# Formation energy and band gap of crystals that contain germanium

These 6 crystals that contain germanium are listed with their formation energy and band gap, which we calculated with PBE in VASP. No calculation is needed for the mean atomic mass, since the formula fixes it.

| crystal | structure | formation energy (eV/atom) | mean atomic mass (u) | band gap (eV) |
|---|---|---|---|---|
| Zn2GePbO6 | R3 | -1.2568 | 50.66 | 0.2 |
| Ge2SnTe2Se | Cm | -0.1814 | 99.69 | 0.3 |
| ZrSiGe2O8 | P2/m | -2.1773 | 32.71 | 1.2 |
| Si2GeSn | P4/mmm | 0.3982 | 61.88 | 0.0 |
| PtWGe | I4mm | 0.2770 | 150.52 | 0.0 |
| Mg3In3Ge2 | Pm | -0.0436 | 70.33 | 0.0 |

On the whole, the crystals with a larger band gap are the ones with a lower formation energy. The trend fails for Ge2SnTe2Se and Zn2GePbO6. Ge2SnTe2Se leads in band gap, 0.3 eV to 0.2 eV, and yet its formation energy of -0.1814 eV/atom is higher than the -1.2568 eV/atom of Zn2GePbO6.